# Films with (11-20) faces: ionisation energy, minimum direct gap and electron affinity

Here are 17 films with (11-20) faces with their ionisation energy, minimum direct gap and electron affinity, all calculated with HSE06 in VASP. The structures come from an earlier relaxation with r2SCAN, not with the method used here.

| crystal | crystal structure | film | ionisation energy (eV) | minimum direct gap (eV) | electron affinity (eV) |
|---|---|---|---|---|---|
| MgZn2Se3(11-20) | P3m1 | 8.1 Å | 6.49 | 3.2 | 3.29 |
| CdPbTeSe(11-20) | R3m | 6.4 Å | 5.38 | 2.5 | 3.08 |
| Li5NCl2(11-20) | R-3m | 7.2 Å | 4.15 | 2.5 | 1.61 |
| Ga2BAs3(11-20) | P3m1 | 3.9 Å | 5.89 | 2.4 | 3.49 |
| InSb(11-20) | wurtzite | 4.6 Å | 5.42 | 2.0 | 3.42 |
| CdSiSbN(11-20) | P3m1 | 3.9 Å | 5.46 | 2.6 | 3.02 |
| SnPb4Te5(11-20) | R-3m | 9.1 Å | 4.96 | 1.3 | 3.71 |
| Al3SbAs2(11-20) | P3m1 | 8.3 Å | 5.55 | 1.9 | 3.95 |
| KSn2AsBr2(11-20) | P-6m2 | 8.3 Å | 4.42 | 1.1 | 3.37 |
| GaIn2Sb2As(11-20) | P3m1 | 4.4 Å | 5.31 | 2.0 | 3.49 |
| BaAgAs(11-20) | P6_3/mmc | 6.8 Å | 3.91 | 0.5 | 3.40 |
| Sc3AlN4(11-20) | R-3m | 4.7 Å | 3.78 | 1.0 | 2.88 |
| AlGa3InP5(11-20) | R3m | 7.8 Å | 5.85 | 2.4 | 3.84 |
| SiSn(11-20) | wurtzite | 4.2 Å, H-capped | 5.85 | 3.7 | 2.45 |
| Ga2In3Sb2As3(11-20) | R3m | 8.6 Å | 5.13 | 1.4 | 3.71 |
| GaInP2(11-20) | P3m1 | 4.0 Å | 6.10 | 2.7 | 3.46 |
| MgO(11-20) | wurtzite | 6.6 Å | 6.71 | 4.6 | 2.15 |

MgO(11-20) has the largest minimum direct gap in the table, 4.6 eV, and BaAgAs(11-20) the smallest, 0.5 eV. As a rule, though not a strict one, a crystal with a larger minimum direct gap also has a higher ionisation energy. Li5NCl2(11-20) and Al3SbAs2(11-20) go against this: Li5NCl2(11-20) has the larger minimum direct gap (2.5 eV against 1.9 eV), yet its ionisation energy is lower, 4.15 eV against 5.55 eV. Of the crystals in the table, 6 contain arsenic. Their mean minimum direct gap is 1.6 eV, against 2.6 eV for the others.